Maximum atomic spin moment, density of states near the Fermi level and surface energy of films with (010) faces

This memo covers 6 films with (010) faces. For each one the table gives the maximum atomic spin moment, density of states near the Fermi level and surface energy, calculated with PBE in the unnamed code.

| crystal | crystal structure | film | max. spin moment of an atom (μB) | DOS within 0.2 eV of the Fermi level (states/eV per atom) | surface energy (J/m²) |
|---|---|---|---|---|---|
| Fe2CoNi(010) | Cm | 5.0 Å | 2.91 | 1.101 | 2.344 |
| FeNi(010) | Cmmm | 5.4 Å | 2.97 | 1.051 | 2.276 |
| Fe5Co(010) | Cmmm | 6.0 Å | 2.72 | 0.987 | 2.417 |
| GdScSi2(010) | Amm2 | 8.3 Å | 7.04 | 0.956 | 1.583 |
| Fe3Co(010) | Cmmm | 8.1 Å | 2.75 | 0.882 | 2.382 |
| FeCoB2(010) | P2_1/m | 9.0 Å | 1.82 | 0.631 | 3.034 |

Without exception, the order by surface energy runs opposite to the order by maximum atomic spin moment. I find the highest surface energy for FeCoB2(010), 3.034 J/m², and the lowest surface energy for GdScSi2(010), 1.583 J/m².